The following table holds calculated elastic constant C12, elastic constant C13 and estimated Vickers hardness for 14 crystals of space group P3m1. The calculations used PET-MAD-S 1.6 and were run in UPET 0.3.1.

| crystal | C12 (GPa) | C13 (GPa) | estimated Vickers hardness (GPa) |
|---|---|---|---|
| Al3SbAsP | 39.7 | 33.9 | 5.4 |
| Al3In3Sb4As2 | 33.6 | 28.5 | 3.7 |
| Ga5InP6 | 45.2 | 35.7 | 6.8 |
| Si11Sn | 51.2 | 36.5 | 7.5 |
| Ga3InSb2As2 | 33.8 | 26.5 | 4.4 |
| Al3In3Sb5P | 33.0 | 29.1 | 3.7 |
| In8Sb3As2P3 | 38.1 | 31.3 | 3.7 |
| Al2GaSbP2 | 42.9 | 35.4 | 5.8 |
| AlGa3Sb2P2 | 41.1 | 29.6 | 5.5 |
| GaIn5SbAs5 | 39.0 | 30.2 | 3.9 |
| Al4SbAs2P | 44.9 | 31.8 | 5.6 |
| InBAsP | 47.0 | 41.3 | 7.2 |
| Ga3As2N | 66.6 | 45.3 | 6.2 |
| Al2GaInSb4 | 33.4 | 23.5 | 3.9 |

Crystals with a higher elastic constant C12 tend to have a higher estimated Vickers hardness as well, though not without exception. In8Sb3As2P3 and Al2GaInSb4 depart from this pattern. The elastic constant C12 is higher for In8Sb3As2P3 (38.1 GPa) than for Al2GaInSb4 (33.4 GPa), yet the estimated Vickers hardness of In8Sb3As2P3, at 3.7 GPa, is lower than the 3.9 GPa found for Al2GaInSb4.